Listed below are the ionisation energy, electron affinity and band gap of 10 films with (010) faces, each computed at the LDA level with CP2K. Prior to these calculations, the structures were relaxed with PBEsol.

| crystal | crystal structure | film | ionisation energy (eV) | electron affinity (eV) | band gap (eV) |
|---|---|---|---|---|---|
| ZnGeN2(010) | P2_1/c | 6.4 Å | 6.1 | 4.514 | 1.6 |
| CsI3(010) | Pnma | 6.8 Å | 6.0 | 4.150 | 1.8 |
| CsRbSiI5Br(010) | Imm2 | 11.9 Å | 5.7 | 5.552 | 0.2 |
| AlBN2(010) | Pmc2_1 | 10.0 Å | 5.4 | 3.366 | 2.1 |
| Cu2BrCl(010) | Pmc2_1 | 13.2 Å | 5.4 | 4.395 | 1.0 |
| Al2In2AsN3(010) | Cm | 8.8 Å | 5.2 | 4.633 | 0.6 |
| Ga2HgSe2(010) | – | 9 Å, Se at the surface | 5.1 | 4.364 | 0.7 |
| Al2Ga3Sb3As2(010) | Cm | 8.4 Å | 5.0 | 4.180 | 0.8 |
| TiO2(010) | P2_1/c | 9.7 Å | 4.5 | 2.468 | 2.0 |
| Ag2Te(010) | P2_1/c | 4.4 Å | 4.5 | 4.208 | 0.2 |

With 4.150 eV and 4.180 eV, CsI3(010) and Al2Ga3Sb3As2(010) hardly differed in electron affinity. Their band gap, however, was 1.8 eV and 0.8 eV. A tendency was seen for the band gap to be smaller in crystals with a larger electron affinity. An exception was ZnGeN2(010), whose electron affinity of 4.514 eV exceeded the 4.208 eV of Ag2Te(010), while its band gap of 1.6 eV was larger than the 0.2 eV of Ag2Te(010).